Elemental crystals: Fermi velocity, Young's modulus, elastic constant C44 and transverse speed of sound

We report calculated Fermi velocity, Young's modulus, elastic constant C44 and transverse speed of sound for 9 elemental crystals. Calculations used PBE+rVV10L in VASP.

| crystal | structure | mean Fermi velocity (×10⁵ m/s) | Young's modulus (GPa) | C44 (GPa) | transverse speed of sound (km/s) |
|---|---|---|---|---|---|
| As | Pm-3m | 15.84 | 101.43 | 23.35 | 2.5 |
| Ge | Pm-3m | 14.17 | 64.02 | 10.67 | 2.0 |
| Ag | fcc | 14.02 | 84.16 | 47.28 | 1.7 |
| Au | fcc | 13.29 | 60.37 | 30.97 | 1.1 |
| Ru | fcc | 6.74 | 488.29 | 258.98 | 4.0 |
| Rh | fcc | 5.99 | 403.74 | 196.02 | 3.6 |
| Pt | fcc | 4.18 | 164.28 | 69.65 | 1.7 |
| Fe | fcc | 3.80 | 359.95 | 192.34 | 4.1 |
| Co | fcc | 3.73 | 275.60 | 150.24 | 3.4 |

The transverse speed of sound of Fe, 4.1 km/s, is the maximum of the set. The minimum, 1.1 km/s, belongs to Au. A higher Young's modulus is mostly accompanied by a higher transverse speed of sound. Pt deviates from this trend: its Young's modulus (164.28 GPa) exceeds that of Ge (64.02 GPa), yet its transverse speed of sound (1.7 km/s) is lower than that of Ge (2.0 km/s).